This table covers density of states near the Fermi level, Fermi velocity, volume per atom and density for 6 crystals with the bcc structure. The numbers come from calculations. They were run in Quantum ESPRESSO with AM05.

| crystal | DOS within 0.2 eV of the Fermi level (states/eV per atom) | mean Fermi velocity (×10⁵ m/s) | volume per atom (Å³) | density (g/cm³) |
|---|---|---|---|---|
| Sb | 0.596 | 14.7 | 25.8 | 7.8 |
| Bi | 0.640 | 13.8 | 30.0 | 11.6 |
| Ag | 0.280 | 13.7 | 16.8 | 10.7 |
| Rb | 0.901 | 7.4 | 91.4 | 1.6 |
| Pt | 0.948 | 6.9 | 15.1 | 21.5 |
| Nb | 1.462 | 5.8 | 17.5 | 8.8 |

Compare the volume per atom with the density. Crystals with a larger volume per atom mostly have a lower density. This is a tendency, not a rule. Not every pair fits. Bi has the larger volume per atom, 30.0 Å³ compared with 17.5 Å³ for Nb. Its density, 11.6 g/cm³, is higher than the 8.8 g/cm³ of Nb.

Density depends on two things: mean atomic mass and volume per atom. Bi loses on volume, since its volume per atom is larger. It wins on mass, at 209.0 u against 92.9 u for Nb. The mass wins, so Bi is denser. Among these crystals, Rb has the largest volume per atom. Pt has the smallest one.